# Strontium-doped crystals: distance to the site's neighbours and density of states near the Fermi level

Here are 17 strontium-doped crystals, each with its distance to the site's neighbours and density of states near the Fermi level. The numbers come from calculations with PBEsol, run in VASP.

\begin{tabular}{lrrrr}
\hline
crystal & crystal structure & defect & mean distance to neighbours (Å) & DOS within 0.4 eV of the Fermi level (states/eV per atom) \\
\hline
CsRbSb2O6 & Fm-3m & Sr-doped, cell of 40 atoms & 2.7764 & 0.05 \\
CaCuO2 & P4/mmm & Sr-doped, cell of 32 atoms & 2.5589 & 0.18 \\
CaSi2 & R-3m & Sr-doped, cell of 24 atoms & 3.0992 & 0.19 \\
Ba2ZrTaO6 & P4/mmm & Sr-doped, cell of 30 atoms & 2.8902 & 0.19 \\
Ba2CaOsO6 & Fm-3m & Sr-doped, cell of 40 atoms & 2.9148 & 0.42 \\
CaN2 & I4/mmm & Sr-doped, cell of 24 atoms & 2.6139 & 0.45 \\
LaTi2O6 & I-42m & Sr-doped, cell of 36 atoms & 2.7865 & 0.50 \\
CaPd2Ge2 & I4/mmm & Sr-doped, cell of 25 atoms & 3.3112 & 0.52 \\
BaSi2 & P6/mmm & Sr-doped, cell of 36 atoms & 3.4045 & 0.52 \\
La2CuSi3 & P-6m2 & Sr-doped, cell of 24 atoms & 3.2181 & 0.53 \\
CaPt5 & P6/mmm & Sr-doped, cell of 36 atoms & 3.3390 & 0.67 \\
CaScPt4 & F-43m & Sr-doped, cell of 24 atoms & 3.1920 & 0.68 \\
CaNi2 & cubic Laves & Sr-doped, cell of 24 atoms & 3.0037 & 0.79 \\
RbFe2As2 & I4/mmm & Sr-doped, cell of 25 atoms & 3.6715 & 0.80 \\
La2InRu6Si3 & Pmm2 & Sr-doped, cell of 24 atoms & 3.4652 & 0.82 \\
BaMg2 & P6\_3/mmc & Sr-doped, cell of 36 atoms & 3.8315 & 0.83 \\
BaRh2 & cubic Laves & Sr-doped, cell of 24 atoms & 3.1860 & 1.28 \\
\hline
\end{tabular}

In most cases, the crystals with the larger distance to the site's neighbours also show the higher density of states near the Fermi level. Sr-doped BaSi2 and Sr-doped BaRh2 break the pattern. The distance to the site's neighbours of Sr-doped BaSi2, 3.4045 Å, is larger than the 3.1860 Å of Sr-doped BaRh2. Even so, its density of states near the Fermi level is lower: 0.52 states/eV per atom against 1.28 states/eV per atom. Sr-doped BaRh2 has the highest density of states near the Fermi level in the table. The lowest belongs to Sr-doped CsRbSb2O6.